A look at Poisson's ratio and volume per atom in crystals that contain fluorine

For 8 crystals that contain fluorine, we calculated the Poisson's ratio and volume per atom. The calculations used SevenNet-0 and were carried out in SevenNet.

```
crystal	Poisson's ratio	volume per atom (Å³)
Na5Br4F (I4/mmm)	0.32	26.930
KSbF6 (Fm-3m)	0.42	23.724
Cs4SnPb3F12 (Im-3m)	0.33	23.219
KTlSnF6 (P3m1)	0.33	17.457
PrYO2F2 (R3m)	0.30	14.588
KFeF3 (cubic perovskite)	0.36	14.559
Cu2PF (P-4m2)	0.42	13.340
Mg4Zn2CoNiF16 (P-1)	0.31	11.662
```

Knowing the volume per atom of a crystal here says little about its Poisson's ratio. Whether all of these crystals can be made is a question these calculations leave open. Some exist only on paper.